Data on estimated Vickers hardness and density for crystals that contain boron

The table lists estimated Vickers hardness and density for 7 crystals that contain boron, calculated with PBEsol in the unnamed plane-wave code.

| crystal | structure | estimated Vickers hardness (GPa) | density (g/cm³) |
|---|---|---|---|
| B4PN3 | P-43m | 40.21 | 3.32 |
| Al5B3N8 | Pm | 20.13 | 3.34 |
| GaBP2 | P3m1 | 11.08 | 3.80 |
| AlIn2BP4 | Cm | 6.26 | 4.03 |
| B4SbAsP2 | Cm | 18.97 | 4.64 |
| InB2SbP2 | P3m1 | 7.04 | 4.95 |
| AlB2Sb3 | C222_1 | 8.17 | 5.39 |

The table shows a tendency for the estimated Vickers hardness to be lower in crystals whose density is higher. Against the trend, AlB2Sb3, although its density (5.39 g/cm³) is higher than that of AlIn2BP4 (4.03 g/cm³), has an estimated Vickers hardness of 8.17 GPa, which is higher than the 6.26 GPa of AlIn2BP4. B4PN3 and Al5B3N8 have nearly the same density (3.32 g/cm³ and 3.34 g/cm³), but their estimated Vickers hardness differs clearly: 40.21 GPa and 20.13 GPa.